For 6 films that contain aluminium I computed the electron affinity, band gap and ionisation energy with revPBE+D3(BJ). The calculations were carried out in SIESTA 5.4.2, and the table summarizes the results. The crystal structures were relaxed beforehand with PBEsol.

```
crystal	crystal structure	film	electron affinity (eV)	band gap (eV)	ionisation energy (eV)
GaAlSb2(11-20)	R3m	8.7 Å	3.76	0.712	4.5
Al3In2As2P3(11-20)	R3m	8.1 Å	3.90	1.367	5.3
AlGaInN3(100)	P2_1	9.8 Å	3.66	1.561	5.2
AlGa2AsP2(010)	Cm	3.9 Å	3.42	1.937	5.4
AlB2N3(11-20)	P3m1	8.2 Å	2.87	2.248	5.1
LiAlO2(001)	P4_12_12	6.3 Å	2.28	3.988	6.3
```

The calculated electron affinity is smallest for LiAlO2(001), with 2.28 eV, and largest for Al3In2As2P3(11-20), with 3.90 eV. As a rule, though not without exception, a crystal with a larger band gap has a smaller electron affinity here. An exception is Al3In2As2P3(11-20): its band gap of 1.367 eV is larger than that of GaAlSb2(11-20) (0.712 eV), but its electron affinity is larger, 3.90 eV compared with 3.76 eV. I find a mean electron affinity of 3.61 eV for the 3 crystals that contain gallium, and of 3.02 eV for the rest.